# The refractive index, Poisson's ratio and elastic constant C11 of crystals of space group Fm-3m from calculation

We start with 16 crystals of space group Fm-3m. Their refractive index, Poisson's ratio and elastic constant C11 were calculated with PBEsol in VASP 6.6.1, and the table shows the results.

| crystal | long-wavelength refractive index | Poisson's ratio | C11 (GPa) |
|---|---|---|---|
| SrMgTi2O6 | 2.5 | 0.2631 | 354.9 |
| Ba2HfTiO6 | 2.4 | 0.2424 | 329.5 |
| Sr2ZrPdO6 | 2.5 | 0.2745 | 360.4 |
| Ba2TiSiO6 | 2.4 | 0.2337 | 306.0 |
| Ba2LaTaO6 | 2.2 | 0.3401 | 272.0 |
| Sr6HfO8 | 1.9 | 0.2398 | 179.0 |
| Sr2MgSO6 | 1.9 | 0.2216 | 254.2 |
| NaLiTa2O6 | 2.3 | 0.2715 | 478.6 |
| KLaTi2O6 | 2.6 | 0.2545 | 357.0 |
| Rb2NbSbO6 | 2.3 | 0.2142 | 370.2 |
| Sr2VAlO6 | 2.5 | 0.2360 | 311.7 |
| Ba2CdWO6 | 2.2 | 0.3133 | 223.1 |
| SrTi2PbO6 | 2.7 | 0.2599 | 330.8 |
| Ba2TiSnO6 | 2.3 | 0.2413 | 293.0 |
| Ba2YNbO6 | 2.2 | 0.2665 | 299.4 |
| K2SnCl6 | 1.7 | 0.2819 | 21.5 |

Of all the crystals in the table, Ba2LaTaO6 has the highest Poisson's ratio, at 0.3401, and Rb2NbSbO6 the lowest Poisson's ratio, at 0.2142. If you compare the elastic constant C11 with the Poisson's ratio crystal by crystal, no clear trend appears.